For 12 crystals that contain nitrogen, we calculated the Young's modulus, elastic constant C44 and bulk modulus using PET-OMAD-S as implemented in UPET, and the results are collected here.

<table>
<tr><th>crystal</th><th>Young's modulus (GPa)</th><th>C44 (GPa)</th><th>bulk modulus (GPa)</th></tr>
<tr><td>Pt2NCl (P-4m2)</td><td>62.2</td><td>7.14</td><td>139.42</td></tr>
<tr><td>Sr2NCl (R-3m)</td><td>76.7</td><td>28.80</td><td>50.82</td></tr>
<tr><td>Al4SbAsN2 (P-42m)</td><td>84.6</td><td>33.17</td><td>101.00</td></tr>
<tr><td>Al2AsN (P3m1)</td><td>84.9</td><td>33.92</td><td>98.91</td></tr>
<tr><td>ScN (zinc blende)</td><td>132.0</td><td>69.84</td><td>142.04</td></tr>
<tr><td>Ti2Mo2CN (I-4m2)</td><td>230.2</td><td>88.62</td><td>185.74</td></tr>
<tr><td>ZrTaV2N4 (R-3m)</td><td>280.2</td><td>182.23</td><td>280.16</td></tr>
<tr><td>TiTaNbN3 (P3m1)</td><td>339.0</td><td>187.63</td><td>289.37</td></tr>
<tr><td>Zr3Hf4N7 (R-3m)</td><td>368.0</td><td>194.32</td><td>254.49</td></tr>
<tr><td>ScN (rock salt)</td><td>379.6</td><td>164.19</td><td>191.65</td></tr>
<tr><td>HfTi4N5 (R-3m)</td><td>396.5</td><td>197.23</td><td>263.23</td></tr>
<tr><td>HfTi5CN5 (P3m1)</td><td>407.9</td><td>195.34</td><td>257.35</td></tr>
</table>

The elastic constant C44 and the Young's modulus broadly rise together: where the elastic constant C44 is higher, the Young's modulus is mostly higher. TiTaNbN3 and ScN (rock salt) go against this trend: TiTaNbN3 has the higher elastic constant C44 of the two (187.63 GPa against 164.19 GPa), yet its Young's modulus is lower (339.0 GPa against 379.6 GPa). On average, the elastic constant C44 is 195.63 GPa for the 3 crystals that contain hafnium and 88.39 GPa for the others.